Calculated substitution energy, distance to the site's neighbours and change in volume per atom of gallium-doped crystals

For 7 gallium-doped crystals, the substitution energy, distance to the site's neighbours and change in volume per atom were computed with PET-MAD-S 1.6, using UPET. The results are given in the table.

| crystal | crystal structure | defect | substitution energy (eV) | mean distance to neighbours (Å) | change in volume (%) |
|---|---|---|---|---|---|
| ZnAlPt6 | P4/mmm | Ga-doped, cell of 32 atoms | 1.05 | 2.756 | 0.1 |
| ZnAl4Ni | I422 | Ga-doped, cell of 24 atoms | 0.18 | 2.563 | 0.6 |
| Cd3HgSe4 | P3m1 | Ga-doped, cell of 32 atoms | 0.28 | 2.484 | -1.0 |
| In2PN | P3m1 | Ga-doped, cell of 36 atoms | 0.25 | 2.179 | -1.3 |
| SnC | P6_3mc | Ga-doped, cell of 32 atoms | 0.08 | 2.091 | -1.2 |
| Si3PbC4 | P3m1 | Ga-doped, cell of 32 atoms | -3.33 | 2.003 | -3.2 |
| Li4ZnH3N3 | Imm2 | Ga-doped, cell of 44 atoms | -0.28 | 1.979 | 0.2 |

Crystals with a larger distance to the site's neighbours mostly have a higher substitution energy as well, though this is a tendency and not a strict rule. Compare Ga-doped ZnAl4Ni with Ga-doped Cd3HgSe4. Although Ga-doped ZnAl4Ni has the larger distance to the site's neighbours (2.563 Å versus 2.484 Å), its substitution energy of 0.18 eV is lower than the 0.28 eV of Ga-doped Cd3HgSe4. Looking at the substitution energy column, the largest value is 1.05 eV for Ga-doped ZnAlPt6 and the smallest is -3.33 eV for Ga-doped Si3PbC4. With distances to the site's neighbours of 2.003 Å and 1.979 Å, Ga-doped Si3PbC4 and Ga-doped Li4ZnH3N3 are hardly different in this respect. Their substitution energies, -3.33 eV and -0.28 eV, are clearly apart.

We treat only neutral defects, and the defect energies assume that atoms are exchanged with the pure elements.